Density, band gap and mean nearest-neighbour distance for a set of crystals that contain beryllium

Using ABINIT 10.8.3 with LDA, density, band gap and mean nearest-neighbour distance were computed for 10 crystals that contain beryllium, and these values make up the table below.

| crystal | structure | density (g/cm³) | band gap (eV) | mean nearest-neighbour distance (Å) |
|---|---|---|---|---|
| BeO | rock salt | 3.6 | 8.604 | 1.7887 |
| LiBeP | P4/nmm | 2.1 | 1.035 | 2.3021 |
| LiBeSb | P4/nmm | 4.5 | 0.656 | 2.5951 |
| ZnBe2Cu3 | P-3m1 | 7.5 | 0.000 | 2.3054 |
| LiBeAs | P4/nmm | 3.7 | 0.925 | 2.3890 |
| BeCu | CsCl type | 6.6 | 0.000 | 2.2777 |
| BeS | zinc blende | 2.5 | 2.831 | 2.0767 |
| Be2HgS3 | P3m1 | 5.2 | 1.111 | 2.1256 |
| MgBeSe2 | P3m1 | 3.8 | 2.622 | 2.2880 |
| BePd2 | I4/mmm | 10.4 | 0.000 | 2.3688 |

Along LiBeP 1.035 eV, LiBeAs 0.925 eV, LiBeSb 0.656 eV, where one element moves down its group, the band gap goes down with each step. As a rule, though not without exceptions, a larger band gap goes with a lower density in this table. BeO runs against this trend. Its band gap is larger than that of LiBeP (8.604 eV against 1.035 eV), yet its density is higher (3.6 g/cm³ against 2.1 g/cm³).